Here are maximum atomic spin moment and density of states near the Fermi level for 10 point defects in crystals that contain manganese. The calculations used r2SCAN and were carried out in the unnamed code. The structures used here come from an earlier relaxation with PBE.

| crystal | crystal structure | defect | max. spin moment of an atom (μB) | DOS within 0.4 eV of the Fermi level (states/eV per atom) |
|---|---|---|---|---|
| MnFe2Ge | R-3m | Mn vacancy, cell of 31 atoms | 3.3 | 0.85 |
| Mn3Fe3Si2 | R3m | Al-doped, cell of 32 atoms | 2.7 | 0.90 |
| Mn6SnBi | P-6m2 | Mn vacancy (10-fold site), cell of 23 atoms | 3.5 | 0.85 |
| MnPTe3 | – | Be-doped, sheet, cell of 30 atoms | 4.1 | 0.38 |
| MnPt3 | Cu3Au type | Cu-doped, cell of 32 atoms | 4.1 | 0.74 |
| MnAu2 | I4/mmm | Ag-doped, cell of 27 atoms | 4.2 | 0.33 |
| MnFe2Co | P2/m | 12.5% Ni | 3.3 | 0.58 |
| MnCo2Ni | Pmm2 | Ni-on-Co antisite (next to 6 Co, 4 Mn and 2 Ni), cell of 32 atoms | 3.4 | 0.79 |
| MnTe | NiAs type | Te interstitial, cell of 37 atoms | 4.3 | 0.09 |
| Mn3Fe3Ge2 | Amm2 | 16.7% Co | 2.8 | 0.71 |

A higher density of states near the Fermi level tends to go with a smaller maximum atomic spin moment. The Mn vacancy in Mn6SnBi and Mn3Fe3Ge2 with 16.7% Co are one exception to this. The density of states near the Fermi level of the Mn vacancy in Mn6SnBi is higher (0.85 states/eV per atom against 0.71 states/eV per atom). Its maximum atomic spin moment is larger (3.5 μB against 2.8 μB). The mean maximum atomic spin moment is 3.0 μB for the 4 crystals that contain iron. For the remaining crystals it is 3.9 μB.